Crystals of three elements, with calculated band gap and volume per atom

This entry gives band gap and volume per atom for 12 crystals of three elements. The values come from LAK calculations in VASP 6.6.1.

```
crystal      structure  band gap (eV)  volume per atom (Å³)
TiGeSe4           Cmmm           0.00                  24.2
Al2PN           P4/mmm           0.00                  12.4
Al4Ni3Rh         Im-3m           0.00                  12.6
MgNiSb    half-Heusler           0.00                  19.0
ZnSnN2          Pmn2_1           0.00                  14.1
Cd3SeO2          P-3m1           0.00                  16.9
HfNiSn    half-Heusler           0.55                  19.5
W3MoO12           I4mm           0.75                  14.3
SrBi2O6          P-31m           1.58                  16.4
MgGeN2          Pna2_1           3.52                  12.0
HfSiO4           F-43m           4.86                  22.9
AlHO2             Pa-3           6.66                   6.8
```

There is no clear link between band gap and volume per atom here. Volume per atom ranges from 6.8 Å³ for AlHO2 to 24.2 Å³ for TiGeSe4.